The table below collects the calculated work function and density of states near the Fermi level of 15 films with (001) faces, obtained with WC in GPAW. All structures had first been relaxed with r2SCAN.

| crystal | crystal structure | film | work function (eV) | DOS within 0.2 eV of the Fermi level (states/eV per atom) |
|---|---|---|---|---|
| Mo(001) | bcc | 7.8 Å | 4.0 | 1.4 |
| TaAg(001) | P4/nmm | 12.1 Å | 4.7 | 1.3 |
| Ti2AlCu(001) | P2_1/m | 22.5 Å | 4.2 | 1.1 |
| TiIrSi2(001) | P2_1/m | 6.0 Å | 4.9 | 0.8 |
| PdF2(001) | rutile | 8.7 Å | 5.4 | 0.8 |
| ZrSi(001) | Pnma | 10.6 Å | 3.9 | 0.7 |
| AlMoB(001) | Cmcm | 6.2 Å | 4.5 | 0.7 |
| VC(001) | rock salt | 22.6 Å | 4.3 | 0.6 |
| NiAs2(001) | Pnnm | 8.9 Å | 4.9 | 0.5 |
| VO2(001) | P4_2/mnm | 7.0 Å | 4.4 | 0.5 |
| RhGe(001) | Pnma | 12.9 Å | 4.6 | 0.5 |
| MnAl12(001) | Im-3 | 7.4 Å | 4.0 | 0.4 |
| GeC(001) | rock salt | 15.2 Å | 4.6 | 0.4 |
| AuSnSb(001) | P2_13 | 10.0 Å | 4.4 | 0.4 |
| YAs(001) | rock salt | 5.7 Å | 3.9 | 0.0 |

With 1.4 states/eV per atom, Mo(001) has the highest density of states near the Fermi level in the table, and YAs(001) has the lowest, at 0.0 states/eV per atom. Here the work function and the density of states near the Fermi level appear to vary independently of each other.